# Computed Debye temperature and maximum zone-centre phonon frequency without LO shift, crystals of space group R3m

Included here are 13 crystals of space group R3m, each with its Debye temperature and maximum zone-centre phonon frequency without LO shift. The calculations were carried out in UPET at the PET-OMat-S level.

\begin{tabular}{lrr}
\hline
crystal & elastic Debye temperature (K) & max. phonon at Γ, no LO shift (cm⁻¹) \\
\hline
Sr3VMnO8 & 363.61 & 864.0 \\
TaMoN & 343.33 & 587.7 \\
Al8SbAs2P5 & 433.12 & 454.2 \\
Si3Ge4Sn3 & 305.72 & 361.1 \\
TiAl2Cu & 390.69 & 334.1 \\
CoNiSi2Ge2 & 334.73 & 327.4 \\
Al2NiCu4Ag & 293.11 & 294.6 \\
Cd4HgS5 & 207.14 & 280.5 \\
Ga5SbAs4 & 297.51 & 253.5 \\
FeCo2Pd2 & 239.43 & 253.1 \\
Ga3In4As7 & 255.73 & 245.3 \\
MgMnTe2 & 173.98 & 243.9 \\
Mn2NiAgSb2 & 231.26 & 226.0 \\
\hline
\end{tabular}

Sorting the table by maximum zone-centre phonon frequency without LO shift shows that the Debye temperature is mostly higher where the maximum zone-centre phonon frequency without LO shift is higher, though not in every case. Cd4HgS5 and Ga3In4As7 go against this tendency. The maximum zone-centre phonon frequency without LO shift of Cd4HgS5 is higher (280.5 cm⁻¹ compared with 245.3 cm⁻¹), but its Debye temperature, at 207.14 K, is lower than the 255.73 K of Ga3In4As7. The mean Debye temperature is 372.31 K for the 3 crystals that contain aluminium and 275.24 K for those that do not.